Table of formation energy, maximum zone-centre phonon frequency without LO shift, minimum optical phonon frequency and mean nearest-neighbour distance for crystals that contain palladium

Using PET-OMat-S in UPET 0.3.1, we calculate the formation energy, maximum zone-centre phonon frequency without LO shift, minimum optical phonon frequency and mean nearest-neighbour distance for each of 15 crystals that contain palladium. The table shows the values.

```
crystal       structure  formation energy (eV/atom)  max. phonon at Γ, no LO shift (cm⁻¹)  min. optical phonon at Γ (cm⁻¹)  mean nearest-neighbour distance (Å)
Pd3Pt2Ge2Sn3       P3m1                       −0.21                                   194                            34.61                               2.6403
CuAgPdSn           Pmmm                       −0.16                                   172                            46.36                               2.7911
NiPdGe4            R-3m                       −0.18                                   201                            53.10                               2.5126
Co3Pd2             R-3m                        0.09                                   277                            65.29                               2.5544
Ti6PdPt          P4/mmm                       −0.39                                   245                            70.99                               2.7535
Ni2Pd2PtSi3          Pm                       −0.41                                   390                            72.49                               2.3408
VPd2Pb          Heusler                       −0.01                                   144                            77.70                               2.8369
PdIrSi2          Pmc2_1                       −0.63                                   411                            81.41                               2.4264
Cu2Pd5             C2/m                       −0.07                                   209                            84.81                               2.6677
MnPd2Ge         Heusler                       −0.34                                   191                            96.92                               2.6962
Ni2Pd2SiGe         P4mm                       −0.56                                   401                           108.03                               2.3662
MnZnPd2            Pmmm                       −0.41                                   212                           109.75                               2.6881
HgPd             P4/mmm                       −0.17                                   148                           112.78                               2.8935
AgPd2Ru         Heusler                        0.34                                   175                           123.19                               2.7462
Ni2PdSn         Heusler                       −0.22                                   211                           146.97                               2.6386
```

The formation energy tends to fall as the maximum zone-centre phonon frequency without LO shift rises: where the maximum zone-centre phonon frequency without LO shift is higher, the formation energy is mostly lower. Co3Pd2 and MnPd2Ge go against this tendency: Co3Pd2 has the higher maximum zone-centre phonon frequency without LO shift (277 cm⁻¹ against 191 cm⁻¹), yet its formation energy is higher, 0.09 eV/atom against −0.34 eV/atom. We find nearly the same maximum zone-centre phonon frequency without LO shift for CuAgPdSn and AgPd2Ru, 172 cm⁻¹ and 175 cm⁻¹, while their values of formation energy, −0.16 eV/atom and 0.34 eV/atom, differ clearly.